This table covers formation energy and volume per atom for 7 crystals that contain aluminium. The numbers come from calculations. They were run in GPAW 26.7.0 with PBEsol. The mean atomic mass is known from the formula alone. The calculations do not produce it.

| crystal | structure | mean atomic mass (u) | formation energy (eV/atom) | volume per atom (Å³) |
|---|---|---|---|---|
| AlGaIn2Sb4 | P-4m2 | 102 | −0.0945 | 31.411 |
| SrZnAl2As | P3m1 | 56 | −0.2872 | 22.820 |
| Al3In3Sb2N4 | P3m1 | 60 | −0.1022 | 17.722 |
| LaMn4Al8 | I4/mmm | 44 | −0.2946 | 15.480 |
| TaAl10Fe | P312 | 42 | −0.1475 | 15.079 |
| TiAlCoRh | P4mm | 59 | −0.7419 | 13.033 |
| Al3CoIr2 | P-3m1 | 87 | −0.8036 | 12.830 |

The top value of the volume per atom belongs to AlGaIn2Sb4: 31.411 Å³. The bottom value belongs to Al3CoIr2: 12.830 Å³. Compare the volume per atom with the formation energy. Crystals with a larger volume per atom mostly have a higher formation energy too. This is a tendency, not a rule. SrZnAl2As and Al3In3Sb2N4 break this trend. SrZnAl2As has the larger volume per atom of the two, 22.820 Å³ against 17.722 Å³. Yet its formation energy is lower: −0.2872 eV/atom against −0.1022 eV/atom.